### Band gaps for crystals that contain oxygen

The table gives band gaps for 10 crystals that contain oxygen, calculated with optB86b-vdW in VASP. The structures had been relaxed beforehand with PBEsol. The mean atomic mass comes from the formula, not from the calculations.

| crystal | structure | mean atomic mass (u) | band gap (eV) |
|---|---|---|---|
| Si3GeO8 | R3m | 23.74 | 4.46 |
| TiO2 | Pbcn | 26.62 | 2.63 |
| NaNiO2 | R-3m | 28.42 | 0.00 |
| NaCoO2 | R-3m | 28.48 | 0.98 |
| Ti3NbO8 | P2/m | 30.37 | 0.00 |
| Ti3NbO8 | P6_3mc | 30.37 | 0.00 |
| NaRuO2 | R-3m | 39.01 | 0.00 |
| ZrO2 | Pca2_1 | 41.07 | 3.95 |
| ZrTi2Pb3O9 | Pm | 63.50 | 2.06 |
| HfO2 | Pca2_1 | 70.16 | 4.39 |

There is no clear relation between the band gap and the mean atomic mass in this table. Si3GeO8 and HfO2 have nearly the same band gap (4.46 eV and 4.39 eV) but clearly different mean atomic mass: 23.74 u against 70.16 u.